Listed below are distance to the site's neighbours, density of states near the Fermi level and change in volume per atom for 12 aluminium-doped crystals. None of the values is measured, since all come from PBE calculations in VASP.

| crystal | crystal structure | defect | mean distance to neighbours (Å) | DOS within 0.4 eV of the Fermi level (states/eV per atom) | change in volume (%) |
|---|---|---|---|---|---|
| CdGeN2 | R3m | Al-doped, cell of 28 atoms | 1.92 | 0.070 | -2.39 |
| LiB2C4 | Cmmm | Al-doped, cell of 28 atoms | 2.08 | 0.154 | 1.87 |
| Si4GeC3 | P-43m | Al-doped, cell of 32 atoms | 2.14 | 0.189 | 0.55 |
| WSiGe | I4mm | Al-doped, cell of 27 atoms | 2.69 | 0.220 | -0.12 |
| Zn5Cd | P-6m2 | Al-doped, cell of 24 atoms | 2.83 | 0.310 | 0.56 |
| FeCoSi4 | R-3m | Al-doped, cell of 24 atoms | 2.52 | 0.432 | 3.32 |
| NiO | rock salt | Al-doped, cell of 32 atoms | 1.95 | 0.492 | 0.26 |
| MoSiAs | P4/nmm | Al-doped, cell of 24 atoms | 2.58 | 0.528 | 0.45 |
| ZnPt6Sn | P4/mmm | Al-doped, cell of 32 atoms | 2.79 | 0.610 | -0.11 |
| ScNi2 | cubic Laves | Al-doped, cell of 24 atoms | 2.44 | 0.779 | 1.58 |
| NiRu | R-3m | Al-doped, cell of 32 atoms | 2.64 | 1.429 | 0.67 |
| Ni | fcc | Al-doped, cell of 27 atoms | 2.50 | 1.470 | 0.53 |

Knowing the density of states near the Fermi level of a crystal in this table says little about its change in volume per atom. Averaged over the 3 crystals that contain germanium, the change in volume per atom is -0.65 %. For the rest of the table the mean is 1.01 %. At 3.32 %, the change in volume per atom of Al-doped FeCoSi4 is the largest in the set. At -2.39 %, that of Al-doped CdGeN2 is the smallest.